### Computed distance to the site's neighbours and change in volume per atom of selected point defects in crystals that contain tungsten

Listed below are 16 point defects in crystals that contain tungsten together with their distance to the site's neighbours and change in volume per atom. All values were obtained from r2SCAN calculations performed in VASP 6.6.1.

| crystal | crystal structure | defect | mean distance to neighbours (Å) | change in volume (%) |
|---|---|---|---|---|
| WMoO6 | P4mm | 16.7% N | 1.799 | 1.903 |
| W4Mo3N7 | P-6m2 | 11.1% Nb | 2.216 | 0.303 |
| VW2N3 | Amm2 | 25% Sn | 2.249 | 4.320 |
| HfNbWC3 | P3m1 | 16.7% N | 2.292 | -0.256 |
| W3MoN4 | P-6m2 | F-doped, cell of 24 atoms | 2.386 | 2.390 |
| WSiGe | C2/m | Ga-doped, cell of 36 atoms | 2.690 | 0.418 |
| NbCuWMo | F-43m | Co-doped, cell of 32 atoms | 2.690 | -0.189 |
| W5Mo3 | C2/m | 16.7% Re | 2.727 | -0.349 |
| Al7Pt3WMo | P312 | 16.7% Ga | 2.790 | 0.288 |
| TaW | Cmmm | 6.25% Mo | 2.792 | -0.029 |
| TaW3Mo2 | Cm | 16.7% Zr | 2.800 | 0.398 |
| TiWGe2 | Pmm2 | 6.25% Ga | 2.819 | -0.060 |
| Ti3Al2W3C4 | P-3m1 | 25% Fe | 2.858 | -0.738 |
| W4MoN5 | P-6m2 | Bi-doped, cell of 40 atoms | 3.036 | 13.838 |
| ZrWS4 | Pc | 12.5% Sb | 3.039 | 6.675 |
| NbW2 | cubic Laves | Sc-doped, cell of 24 atoms | 3.143 | 0.538 |

Within the table, the change in volume per atom is largest for Bi-doped W4MoN5, at 13.838 %, and smallest for Ti3Al2W3C4 with 25% Fe, at -0.738 %. In this table, the distance to the site's neighbours and the change in volume per atom show no clear relation.